Listed here are 19 crystals that contain niobium together with their bulk modulus, volume per atom and elastic constant C44, each obtained from a SevenNet-0 calculation in SevenNet 0.13.0.

| crystal | structure | bulk modulus (GPa) | volume per atom (Å³) | C44 (GPa) |
|---|---|---|---|---|
| Sr2TiNbS6 | P4/mmm | 61.16 | 21.90 | 14.8 |
| TaNbW4 | F-43m | 246.56 | 17.50 | 69.5 |
| NbPt6Mo | P-6m2 | 241.03 | 15.85 | 48.2 |
| Ba2NbSnO6 | P4/mmm | 116.27 | 14.79 | 64.8 |
| Nb4BP2C | P-3m1 | 201.72 | 14.22 | 90.8 |
| SrNb2PbO6 | P4/mmm | 169.14 | 13.72 | 36.8 |
| NbMoSiC | P-6m2 | 232.97 | 13.56 | 89.0 |
| Ti2NbAlC2 | P3m1 | 167.46 | 13.14 | 68.7 |
| NbAlCo2 | P4/mmm | 223.13 | 13.11 | 46.9 |
| NbWC | P4/nmm | 272.98 | 13.06 | 72.5 |
| Sr2TiNbO6 | P4/mmm | 165.06 | 13.00 | 67.2 |
| TaNb2Co8Mo | P3m1 | 222.65 | 12.60 | 38.3 |
| TaNbC2 | P-6 | 296.68 | 12.25 | 95.2 |
| NbO2 | rutile | 221.61 | 12.22 | 59.5 |
| HfTa2Nb2C5 | R3m | 292.40 | 11.57 | 179.0 |
| TaNbCN | P-6m2 | 279.42 | 11.42 | 88.5 |
| TaNb5C6 | P-62m | 299.01 | 11.38 | 104.9 |
| Ta3Nb2N5 | P-6m2 | 332.52 | 11.01 | 144.0 |
| TiNbMoN3 | P3m1 | 213.86 | 10.30 | 89.5 |

As a rule, though with some exceptions, the crystals with the higher elastic constants C44 also have the higher bulk moduli. For Nb4BP2C (elastic constant C44 90.8 GPa, bulk modulus 201.72 GPa) and NbPt6Mo (elastic constant C44 48.2 GPa, bulk modulus 241.03 GPa), the tendency fails: the higher elastic constant C44 belongs to Nb4BP2C, yet its bulk modulus is lower. Averaged over the 3 crystals that contain strontium, the elastic constant C44 is 39.6 GPa, compared with 84.3 GPa for the rest.